This screening covers 10 crystals with the half-Heusler structure. For each crystal, the density of states near the Fermi level and lattice parameter a were computed at the LDA level using SIESTA.

```
crystal  DOS within 0.2 eV of the Fermi level (states/eV per atom)  a (Å)
CdAuSb                                                        0.26   6.49
NiPtSi                                                        0.58   5.52
LiInGe                                                        0.03   6.24
LiAlGe                                                        0.02   5.92
NbNiSi                                                        0.92   5.58
TaNiSi                                                        0.72   5.57
InIrP                                                         0.50   6.02
InIrAs                                                        0.49   6.15
AlGaAu                                                        0.28   6.00
VPtSi                                                         0.84   5.73
```

- The density of states near the Fermi level of NbNiSi is the highest in this set, at 0.92 states/eV per atom. At the other end, LiAlGe has a density of states near the Fermi level of 0.02 states/eV per atom.
- The lattice parameter a generally decreases with increasing density of states near the Fermi level. This holds for most, though not necessarily all, of the crystals.
- InIrAs and LiAlGe run against this trend. InIrAs has the higher density of states near the Fermi level (0.49 states/eV per atom against 0.02 states/eV per atom). Yet its lattice parameter a is larger, at 6.15 Å against 5.92 Å.